### Calculated density of states near the Fermi level, mean nearest-neighbour distance and formation energy for crystals of space group Pmma

Here are density of states near the Fermi level, mean nearest-neighbour distance and formation energy for 12 crystals of space group Pmma. All values come from PBEsol calculations run in VASP.

| crystal | DOS within 0.2 eV of the Fermi level (states/eV per atom) | mean nearest-neighbour distance (Å) | formation energy (eV/atom) |
|---|---|---|---|
| Re3W | 0.854 | 2.627 | 0.216 |
| Nb3V | 1.427 | 2.698 | 0.040 |
| MnCrTe2 | 0.645 | 2.766 | 0.012 |
| Nb3W | 1.047 | 2.776 | -0.028 |
| NbWPC | 0.493 | 2.241 | -0.223 |
| YInCo2 | 1.344 | 2.528 | -0.280 |
| NbWCN | 0.243 | 2.150 | -0.554 |
| Al2CoIr | 0.426 | 2.497 | -0.590 |
| AlMoN2 | 0.326 | 2.064 | -0.717 |
| ZnCuO2 | 0.367 | 1.948 | -0.748 |
| TiIr | 0.848 | 2.653 | -0.836 |
| VMoN2 | 0.481 | 2.089 | -0.953 |

The density of states near the Fermi level runs from 0.243 states/eV per atom for NbWCN up to 1.427 states/eV per atom for Nb3V. In most cases the crystal with the larger mean nearest-neighbour distance also has the higher density of states near the Fermi level. MnCrTe2 and YInCo2 don't fit this. The mean nearest-neighbour distance of MnCrTe2 is larger (2.766 Å vs. 2.528 Å), but its density of states near the Fermi level of 0.645 states/eV per atom is lower than the 1.344 states/eV per atom of YInCo2.